For 9 hydrogen interstitials, the maximum gap near the Fermi level and defect formation energy were calculated in VASP with PBEsol, and the table collects the results.

| crystal | crystal structure | defect | max. gap near the Fermi level (eV) | defect formation energy (eV) |
|---|---|---|---|---|
| Bi2SeO2 | I4/mmm | H interstitial, cell of 26 atoms | 0.549 | 1.00 |
| MgZnCdO3 | Cm | H interstitial, +1% biaxial strain in the (11-20) plane, cell of 25 atoms | 0.721 | 1.12 |
| SnS2 | Fd-3m | H interstitial, cell of 25 atoms | 0.893 | 0.46 |
| Al2Ga3AsP4 | Cm | H interstitial, cell of 31 atoms | 0.914 | 1.74 |
| Y2ScAlO6 | P-6m2 | H interstitial, cell of 31 atoms | 1.806 | 2.13 |
| CaF2 | I4/mmm | H interstitial, +1.5% biaxial strain in the (001) plane, cell of 25 atoms | 2.882 | 2.47 |
| ScInSiGeO7 | P1 | H interstitial, cell of 34 atoms | 3.099 | 1.24 |
| AlN | zinc blende | H interstitial, cell of 55 atoms | 3.136 | 2.74 |
| Sc2AlInO6 | R3 | H interstitial, cell of 41 atoms | 3.365 | 2.14 |

The smallest maximum gap near the Fermi level in the table belonged to the H interstitial in Bi2SeO2 (0.549 eV), the largest to the H interstitial in Sc2AlInO6 (3.365 eV). On the whole, the defect formation energy rose with the maximum gap near the Fermi level, though not in every case. One exception was the H interstitial in ScInSiGeO7: its maximum gap near the Fermi level was larger than that of the H interstitial in Y2ScAlO6 (3.099 eV against 1.806 eV), yet its defect formation energy was lower (1.24 eV against 2.13 eV). Energies were computed for neutral defects, with the pure elements as the reference for exchanged atoms.